### Calculated maximum atomic spin moment and formation energy for crystals of space group C2/m

The following table gives calculated values of maximum atomic spin moment and formation energy for 11 crystals of space group C2/m. All calculations used PBE+U and were run in VASP.

| crystal | max. spin moment of an atom (μB) | formation energy (eV/atom) |
|---|---|---|
| EuAl6Cu6 | 6.68 | −0.282 |
| Fe2CoCu3O6 | 4.22 | −1.105 |
| V2CrTl3O6 | 2.98 | −1.773 |
| Li3Ni2SbO6 | 1.77 | −1.928 |
| VCo3PO8 | 2.74 | −2.007 |
| Cr7BiO12 | 3.06 | −2.106 |
| RbLaMnO3 | 4.47 | −2.535 |
| BaSr2V2O6 | 1.82 | −2.812 |
| Cs2NaFe3F12 | 4.42 | −2.862 |
| NaMnSn2F11 | 4.68 | −2.894 |
| NaTiV2F11 | 1.88 | −3.309 |

Knowing the maximum atomic spin moment of a crystal in this table says little about its formation energy.

Calculations of this kind do not show whether all of these crystals can be made. Some of them exist only on paper.